What follows is a table of 9 crystals that contain oxygen together with their effective electron mass, minimum direct gap and density, each value calculated with PBEsol in the unnamed code.

\begin{tabular}{lrrrr}
\hline
crystal & structure & electron mass (mₑ) & minimum direct gap (eV) & density (g/cm³) \\
\hline
Li2O & antifluorite & 0.51 & 5.34 & 2.1 \\
SiGe3O8 & C2 & 0.50 & 3.74 & 3.5 \\
Ca2GeO4 & P6\_3mc & 0.42 & 2.90 & 3.5 \\
ScGa2InO6 & P-3m1 & 0.30 & 2.33 & 5.8 \\
SrCaSn2O6 & Amm2 & 0.21 & 2.27 & 5.8 \\
SrTi2SnO6 & Amm2 & 0.79 & 1.94 & 5.5 \\
AlInCu2O4 & C2/m & 0.52 & 1.15 & 5.9 \\
ZnCdSb2O7 & Imma & 0.19 & 0.86 & 6.7 \\
Ba3In2Se3O3 & Imm2 & 0.33 & 0.48 & 5.6 \\
\hline
\end{tabular}

Among all entries, ZnCdSb2O7 shows the highest density and Li2O the lowest density, with values of 6.7 g/cm³ and 2.1 g/cm³ respectively. Comparing the columns shows that a smaller minimum direct gap mostly accompanies a higher density, even if the pattern has exceptions. A counterexample appears with ScGa2InO6 and SrTi2SnO6: with 5.8 g/cm³ against 5.5 g/cm³, ScGa2InO6 has the higher density, and still its minimum direct gap is larger, at 2.33 eV compared with 1.94 eV. The comparison of AlInCu2O4 with Ba3In2Se3O3 gives another exception. Although the density of AlInCu2O4 is higher at 5.9 g/cm³, against 5.6 g/cm³ for Ba3In2Se3O3, its minimum direct gap of 1.15 eV is larger than the 0.48 eV found for Ba3In2Se3O3.